# Formation energy, effective hole mass and maximum zone-centre phonon frequency without LO shift of crystals of space group Pnma

For 8 crystals of space group Pnma, the table gives formation energy, effective hole mass and maximum zone-centre phonon frequency without LO shift. The values come from PBE calculations run in VASP. The mean atomic mass is not a calculated result. It follows from the formula.

| crystal | formation energy (eV/atom) | hole mass (mₑ) | mean atomic mass (u) | max. phonon at Γ, no LO shift (cm⁻¹) |
|---|---|---|---|---|
| TiO2 | -3.06 | 1.979 | 26.62 | 981.6 |
| ZrO2 | -3.34 | 2.081 | 41.07 | 924.1 |
| ZnTeO4 | -0.98 | 2.119 | 42.83 | 773.6 |
| HfO2 | -3.43 | 1.059 | 70.16 | 680.6 |
| Mg3PN | -0.76 | 0.294 | 23.58 | 570.7 |
| LiMgP | -0.71 | 0.333 | 20.74 | 442.7 |
| KSn3P3 | -0.21 | 0.665 | 69.74 | 317.0 |
| LaSeBr | -2.00 | 0.594 | 99.26 | 165.3 |

As a rule, the entries with a larger effective hole mass are also those with a higher maximum zone-centre phonon frequency without LO shift. ZnTeO4 and TiO2 go against this: ZnTeO4 has the larger effective hole mass of the two (2.119 mₑ against 1.979 mₑ), yet its maximum zone-centre phonon frequency without LO shift is lower, 773.6 cm⁻¹ against 981.6 cm⁻¹. The effective hole mass changes without a fixed direction along TiO2 1.979 mₑ, ZrO2 2.081 mₑ, HfO2 1.059 mₑ, in which a single element moves down its group. For the 4 entries that contain oxygen, the mean effective hole mass comes to 1.810 mₑ, while the rest come to 0.472 mₑ.